Table of degree of spin polarisation near the Fermi level, net spin moment per atom and density of states near the Fermi level: crystals that contain cobalt

For 12 crystals that contain cobalt, the degree of spin polarisation near the Fermi level, net spin moment per atom and density of states near the Fermi level were calculated with r2SCAN using the unnamed plane-wave code, and the table gives the results. All calculations use structures previously relaxed with PBE. Of the quantities shown, the mean atomic mass is the one set by the formula alone.

```
crystal     structure  degree of spin polarisation (%)  net moment per atom (μB)  DOS within 0.2 eV of the Fermi level (states/eV per atom)  mean atomic mass (u)
FeCoB2         Pmn2_1                               51                      0.32                                                      0.444                  34.1
ErGa5Co        P4/mmm                               67                      0.36                                                      0.857                  82.1
NbCo3Ir3Mo         Pm                                5                      0.37                                                      0.544                 117.8
FeCo3Si3Ge         R3                               43                      0.37                                                      0.259                  48.7
Co3W         P6_3/mmc                               19                      0.43                                                      0.598                  90.2
Co3Cu2Pt3         R3m                               47                      0.80                                                      0.657                 111.1
Co3Ni2Pd2         R3m                               67                      1.14                                                      0.920                  72.4
Fe2CoNi5         Pmmm                               29                      1.43                                                      0.410                  58.0
Fe2Co3Ni3        Pmmm                               63                      1.66                                                      0.705                  58.1
FeCo9            Amm2                               68                      1.86                                                      0.901                  58.6
Fe3CoNi2         Pmmm                               65                      1.93                                                      0.787                  57.3
Fe2Co5           C2/m                               59                      2.08                                                      0.656                  58.1
```

In most pairs, the crystal with the higher density of states near the Fermi level also has the higher degree of spin polarisation near the Fermi level. Compare NbCo3Ir3Mo with FeCo3Si3Ge: the density of states near the Fermi level is 0.544 states/eV per atom against 0.259 states/eV per atom, while the degree of spin polarisation near the Fermi level is 5 % against 43 %, so NbCo3Ir3Mo has the lower degree of spin polarisation near the Fermi level despite the higher density of states near the Fermi level. Likewise, the density of states near the Fermi level of Co3W is higher than that of FeCoB2, 0.598 states/eV per atom against 0.444 states/eV per atom, yet the degree of spin polarisation near the Fermi level of Co3W is lower, 19 % against 51 %. The highest density of states near the Fermi level in the table belongs to Co3Ni2Pd2, at 0.920 states/eV per atom, and the lowest to FeCo3Si3Ge, at 0.259 states/eV per atom.